Below are 8 crystals of four elements with their longitudinal speed of sound and elastic constant C11. All values were calculated with MACE-MPA-0 in MACE 0.3.16.

| crystal | structure | longitudinal speed of sound (km/s) | C11 (GPa) |
|---|---|---|---|
| HfTiCN | P4/mmm | 7.47 | 545.2 |
| ZrTi5CrN7 | I4mm | 8.29 | 414.7 |
| Y4Hf3SnO14 | R-3m | 6.65 | 309.4 |
| Nb2Co2SiGe | P-4m2 | 6.51 | 306.1 |
| MgAl4HgO8 | F-43m | 7.14 | 228.5 |
| PaBa2YO6 | Fm-3m | 5.49 | 210.3 |
| RbKSn2O3 | R-3m | 3.27 | 66.5 |
| Mg2Cd2TeS3 | P3m1 | 4.10 | 62.0 |

The longitudinal speed of sound is highest for ZrTi5CrN7, at 8.29 km/s, and lowest for RbKSn2O3, at 3.27 km/s. In most cases a higher longitudinal speed of sound goes with a higher elastic constant C11, although there are exceptions. ZrTi5CrN7 has a higher longitudinal speed of sound than HfTiCN (8.29 km/s against 7.47 km/s), but its elastic constant C11, 414.7 GPa, is lower than that of HfTiCN, 545.2 GPa.